We report the change in volume per atom and distance to the site's neighbours of 8 point defects in crystals that contain scandium. The values were obtained from PBEsol calculations in Quantum ESPRESSO.

```
crystal     crystal structure                      defect  change in volume (%)  mean distance to neighbours (Å)
YSc2In2N5                R-3m                       20% C                 2.257                            2.406
YSc2N3                   Immm                     6.67% C                 0.694                            2.340
Sc2Ti2O7                 C2/m                      25% Pb                 4.013                            2.299
YSc3AlN5                 Imm2                       10% C                 0.828                            2.294
ScInN2                   P2/m   C-doped, cell of 24 atoms                 0.861                            2.292
Sc4AlN5                  R-3m   O-doped, cell of 40 atoms                -0.344                            2.241
ScN                  P6_3/mmc  Ga-doped, cell of 32 atoms                -0.983                            2.136
ScAl2Ga3N6                 Cm                     5.56% C                 0.661                            2.023
```

There is a tendency for the change in volume per atom to be larger where the distance to the site's neighbours is larger. A departure from this pattern appears for YSc2N3 with 6.67% C and C-doped ScInN2. The distance to the site's neighbours is larger for YSc2N3 with 6.67% C (2.340 Å) than for C-doped ScInN2 (2.292 Å), yet the change in volume per atom is smaller for YSc2N3 with 6.67% C (0.694 %) than for C-doped ScInN2 (0.861 %). The largest change in volume per atom in the table belongs to Sc2Ti2O7 with 25% Pb, at 4.013 %, and the smallest change in volume per atom to Ga-doped ScN, at -0.983 %.